This table lists the surface energy and mean nearest-neighbour distance of 11 films with (010) faces, as calculated with PET-OMAD-S in UPET.

| crystal | crystal structure | film | surface energy (J/m²) | mean nearest-neighbour distance (Å) |
|---|---|---|---|---|
| MoSiGe(010) | P2_1/m | 3.4 Å | 2.1 | 2.456 |
| InAgSn(010) | Amm2 | 6.9 Å | 0.6 | 2.867 |
| TiNbSi2(010) | Cmmm | 4.5 Å | 1.2 | 2.563 |
| AlMo(010) | Cmmm | 8.7 Å | 2.1 | 2.606 |
| Ti2AlSi3(010) | Amm2 | 7.2 Å | 2.2 | 2.523 |
| LaYO3(010) | P2_1/m | 7.6 Å | 1.1 | 2.219 |
| SiGeO4(010) | P2_1/c | 4.3 Å | 1.1 | 1.743 |
| TaNb2P3(010) | Cc | 14.1 Å | 2.5 | 2.478 |
| AlGa2As3(010) | Imm2 | 18.1 Å | 0.6 | 2.443 |
| CoNiSi2(010) | Pmc2_1 | 11.6 Å | 3.3 | 2.236 |
| Al3InBi3As(010) | Cm | 4.4 Å | 0.4 | 2.602 |

With 3.3 J/m², CoNiSi2(010) has the highest surface energy listed, while Al3InBi3As(010) has the lowest at 0.4 J/m². No clear relation between mean nearest-neighbour distance and surface energy can be seen in this table. For LaYO3(010), mean nearest-neighbour distance is 2.219 Å and surface energy is 1.1 J/m². For CoNiSi2(010), mean nearest-neighbour distance is nearly the same at 2.236 Å, while surface energy is clearly different at 3.3 J/m².